Computed mean nearest-neighbour distance and density of crystals that contain magnesium

For 18 crystals that contain magnesium, the mean nearest-neighbour distance and density given below were computed with UPET at the PET-OMAD-S level.

| crystal | structure | mean nearest-neighbour distance (Å) | density (g/cm³) |
|---|---|---|---|
| MgZn3S4 | P3m1 | 2.333 | 3.6 |
| MgGa2SiAs4 | I-42m | 2.416 | 4.4 |
| Mg2Zn4Se5S | P3m1 | 2.438 | 4.4 |
| Mg2Cd2HgTeSe4 | C2 | 2.612 | 5.3 |
| Mg2ZnCd3S6 | P2/m | 2.614 | 4.8 |
| Mg3Bi2 | C2/m | 2.957 | 5.9 |
| MgZn5O6 | C222 | 1.971 | 5.2 |
| Mg2Ge | P-62m | 2.750 | 3.4 |
| MgF2 | Pa-3 | 2.022 | 3.4 |
| MgHfOs2C4 | P4mm | 1.772 | 11.1 |
| Mg4SnTe4Se | R3m | 2.917 | 5.2 |
| Mg4AsNCl2 | I-4m2 | 2.354 | 3.0 |
| Mg4TeSe2S | Cm | 2.538 | 3.2 |
| MgCd4Ag5 | P4/mmm | 2.853 | 9.4 |
| MgCo2O4 | Pmmn | 1.904 | 5.2 |
| Mg4Ag4Bi3Sb | P-43m | 2.838 | 7.4 |
| MgZn3Se4 | Pm | 2.452 | 4.8 |
| MgTe2 | P6_3/mmc | 2.827 | 4.8 |

Among the crystals considered, Mg3Bi2 has the largest mean nearest-neighbour distance (2.957 Å), while MgHfOs2C4 has the smallest (1.772 Å). A comparison of the density with the mean nearest-neighbour distance yields no discernible pattern across this set. Although Mg2Cd2HgTeSe4 and MgZn5O6 have nearly the same density (5.3 g/cm³ and 5.2 g/cm³), their mean nearest-neighbour distance differs clearly, at 2.612 Å and 1.971 Å.